We report the calculated bulk modulus, minimum optical phonon frequency and longitudinal speed of sound of 8 crystals of three elements. All values come from MACE-MPA-0 runs in MACE.

```
crystal           bulk modulus (GPa)  min. optical phonon at Γ (cm⁻¹)  longitudinal speed of sound (km/s)
CrCoO3 (R32)                     158                              158                                7.04
MnFe2Ni5 (C222)                  170                              120                                5.89
MnCu3Sb2 (P4mm)                   70                               68                                3.62
Ni6PtSn (P4/mmm)                 188                               66                                5.22
AuPd5C2 (C2)                     128                               52                                3.84
Na3LiBr4 (P-43m)                  15                               41                                2.69
PbSb2O6 (R-3m)                   102                               36                                4.96
Ta2NbP3 (Pmc2_1)                 146                               34                                4.73
```

With 188 GPa, Ni6PtSn shows the highest bulk modulus. Na3LiBr4 shows the lowest, with 15 GPa. In most cases, the longitudinal speed of sound is higher where the bulk modulus is higher. Ni6PtSn departs from this trend: its bulk modulus of 188 GPa exceeds the 158 GPa of CrCoO3, yet its longitudinal speed of sound of 5.22 km/s is lower than the 7.04 km/s of CrCoO3.